**Table of mean nearest-neighbour distance and in-plane Young's modulus for sheets that contain selenium**

The following table gives calculated values for 15 sheets that contain selenium: the mean nearest-neighbour distance and in-plane Young's modulus, obtained with SevenNet-0 in SevenNet.

| crystal | mean nearest-neighbour distance (Å) | in-plane Young's modulus (N/m) |
|---|---|---|
| CdSe | 2.7980 | 59 |
| InBiSe3 | 2.7901 | 40 |
| SnSe2 | 2.7430 | 34 |
| HfSe2 | 2.6894 | 48 |
| InSe | 2.6854 | 33 |
| ZrSnTeSe2S | 2.6701 | 27 |
| In6TeSe3S2 | 2.6514 | 35 |
| ZrSeS | 2.6237 | 48 |
| GaInSe2 | 2.5927 | 40 |
| ZrPtSn2Te2Se4S2 | 2.5923 | 26 |
| TiSe2 | 2.5667 | 33 |
| PtSe2 | 2.5356 | 18 |
| VAsSe4 | 2.5179 | 14 |
| GeSeS | 2.4729 | 47 |
| MoSeS | 2.4629 | 71 |

The highest in-plane Young's modulus belongs to MoSeS, at 71 N/m. The lowest in-plane Young's modulus belongs to VAsSe4, at 14 N/m. The in-plane Young's modulus does not rise or fall with the mean nearest-neighbour distance in any consistent manner here. GeSeS and MoSeS have nearly the same mean nearest-neighbour distance (2.4729 Å and 2.4629 Å), but clearly different values of in-plane Young's modulus: 47 N/m and 71 N/m.